### Calculated work function and mean nearest-neighbour distance for films that contain potassium

The table lists the work function and mean nearest-neighbour distance of 8 films that contain potassium, calculated with PBEsol in the unnamed plane-wave code.

| crystal | crystal structure | film | work function (eV) | mean nearest-neighbour distance (Å) |
|---|---|---|---|---|
| CsKRhF6(10-10) | – | 10 Å, Cs at the surface | 4.41 | 2.1225 |
| K11Ba6Na4Sb9(100) | – | 9 Å, Na at the surface | 2.75 | 3.4357 |
| KNaRhF6(10-10) | – | 10 Å, Na at the surface | 6.19 | 2.0467 |
| Rb4K11Ba6Sb9(100) | – | 9 Å, Rb at the surface | 2.41 | 3.5032 |
| K2RhF6(10-10) | P-3m1 | 14.8 Å | 5.27 | 2.1071 |
| KHg2(100) | Imma | 7.6 Å | 3.06 | 3.1719 |
| KFe2As2(101) | I4/mmm | 3.6 Å | 4.36 | 2.5049 |
| K5Ba2Sb3(100) | – | 9 Å, K at the surface | 2.50 | 3.4893 |

The work function is largest for KNaRhF6(10-10), at 6.19 eV, and smallest for Rb4K11Ba6Sb9(100), at 2.41 eV. The order by mean nearest-neighbour distance is the exact reverse of the order by work function for every crystal. For the 3 entries that contain fluorine, the mean work function comes to 5.29 eV. The other entries average 3.02 eV.